Surface energy, density of states near the Fermi level, work function and mean nearest-neighbour distance across films that contain carbon

For 9 films that contain carbon, the surface energy, density of states near the Fermi level, work function and mean nearest-neighbour distance were computed at the PBEsol level with VASP. The table gives the results.

\begin{tabular}{lrrrrrr}
\hline
crystal & crystal structure & film & surface energy (J/m²) & DOS within 0.2 eV of the Fermi level (states/eV per atom) & work function (eV) & mean nearest-neighbour distance (Å) \\
\hline
GePb2C(11-20) & R3m & 6.1 Å & -0.145 & 0.323 & 3.3 & 2.19 \\
Si5Ge3C2(100) & I-4m2 & 5.4 Å & 1.252 & 0.490 & 4.9 & 2.15 \\
TaNbCN(010) & Pmm2 & 11.0 Å & 1.557 & 0.378 & 3.6 & 2.14 \\
Ti2VC2N(110) & I4mm & 6.3 Å & 1.572 & 0.347 & 3.7 & 2.04 \\
NbC(001) & rock salt & 6.7 Å & 1.699 & 0.391 & 3.6 & 2.15 \\
Sc2CO(10-10) & R-3m & 3.7 Å & 2.317 & 0.602 & 3.2 & 2.08 \\
TaC(110) & zinc blende & 13.6 Å & 2.449 & 0.360 & 4.2 & 2.05 \\
V2WC3(10-10) & P-62c & 12.8 Å & 3.198 & 0.714 & 4.2 & 2.06 \\
Ti2CN(11-20) & R-3m & 6.0 Å & 3.467 & 0.557 & 3.8 & 2.00 \\
\hline
\end{tabular}

At the top of the mean nearest-neighbour distance range stands GePb2C(11-20) with 2.19 Å. At the bottom stands Ti2CN(11-20) with 2.00 Å. In most pairs of crystals, the one with the higher surface energy has the smaller mean nearest-neighbour distance. Sc2CO(10-10) and Ti2VC2N(110) go against this tendency. Sc2CO(10-10) has the higher surface energy (2.317 J/m² against 1.572 J/m²), yet its mean nearest-neighbour distance, 2.08 Å, is larger than that of Ti2VC2N(110), 2.04 Å.